We calculated the Poisson's ratio, elastic constant C11, elastic constant C13 and maximum zone-centre phonon frequency without LO shift of 13 crystals that contain niobium with MACE-MPA-0, using MACE, and collect the results in the table below. Whether all of these crystals can actually be made is not something these calculations can show, and some are known only on paper.

```
crystal     structure  Poisson's ratio  C11 (GPa)  C13 (GPa)  max. phonon at Γ, no LO shift (cm⁻¹)
TiTaNb2          P4mm             0.46      173.4     123.62                                   202
NbGe2Sn         P-4m2             0.46       65.6      54.82                                   203
Nb3W           P4/mmm             0.43      347.2     136.43                                   226
NbMo2       CdI2 type             0.35      399.2     236.38                                   231
TaNbCo8Mo2       P3m1             0.33      347.1     158.39                                   327
NbAlRu2        P4/mmm             0.30      428.3     179.25                                   350
ZrNbN2         P4/mmm             0.35      406.0     171.89                                   425
NbMoSiC          P3m1             0.36      300.1     180.79                                   445
ZrNbO4           R-3m             0.36      367.4     232.42                                   505
Nb2VCN2         P-3m1             0.29      444.6     195.59                                   505
Sr2NbSnO6        P4/m             0.26      198.4      78.54                                   553
Cs2TaNbO6      P4/mmm             0.24      309.4      94.60                                   664
ScNbSi2O8       I-4m2             0.31      339.4     140.81                                   977
```

- Separating the 4 crystals that contain oxygen from the rest gives mean values of the Poisson's ratio of 0.29 and 0.37, respectively.
- The maximum zone-centre phonon frequency without LO shift and the Poisson's ratio are inversely correlated: where the maximum zone-centre phonon frequency without LO shift is higher, the Poisson's ratio is usually lower.
- Comparing ZrNbO4 and TaNbCo8Mo2 shows a deviation from this behaviour, since ZrNbO4 combines a higher maximum zone-centre phonon frequency without LO shift (505 cm⁻¹ against 327 cm⁻¹) with a Poisson's ratio that is higher (0.36 against 0.33).